# Density and lattice parameter a in a set of crystals of space group P-43m that contain antimony

For this part of the report we calculated the density and lattice parameter a of 14 crystals of space group P-43m that contain antimony using PBEsol in the unnamed plane-wave code, and the results are collected in the table.

| crystal | density (g/cm³) | a (Å) |
|---|---|---|
| V4Fe4BiSb3 | 8.73 | 5.7545 |
| NaLuRhSb | 8.64 | 6.8738 |
| Zr3TiCo4Sb4 | 8.13 | 5.9761 |
| Sc4Pd3PtSb4 | 7.85 | 6.2972 |
| ZrTi3Co4Sb4 | 7.84 | 5.8743 |
| Li8Ag4Bi3Sb | 6.88 | 6.6815 |
| In4Bi3Sb | 6.76 | 6.6694 |
| Li8Ag4BiSb3 | 6.16 | 6.5908 |
| In4BiSb3 | 6.06 | 6.5687 |
| Ga4Sb3N | 5.87 | 5.7093 |
| GaIn3Sb4 | 5.66 | 6.4183 |
| Ga4Sb3As | 5.52 | 6.0019 |
| Ga4Sb3P | 5.34 | 5.9416 |
| Al4Sb3P | 3.92 | 5.9800 |

Looking at the lattice parameter a, the two ends are NaLuRhSb (6.8738 Å) and Ga4Sb3N (5.7093 Å). Comparing the density with the lattice parameter a does not show a clear pattern for these crystals. We split the table into the 3 crystals that contain indium and the others. The mean lattice parameter a is 6.5521 Å for the first group and 6.1528 Å for the second. The lattice parameter a rises steadily along Ga4Sb3N 5.7093 Å, Ga4Sb3P 5.9416 Å, Ga4Sb3As 6.0019 Å, where one element moves down its group of the periodic table.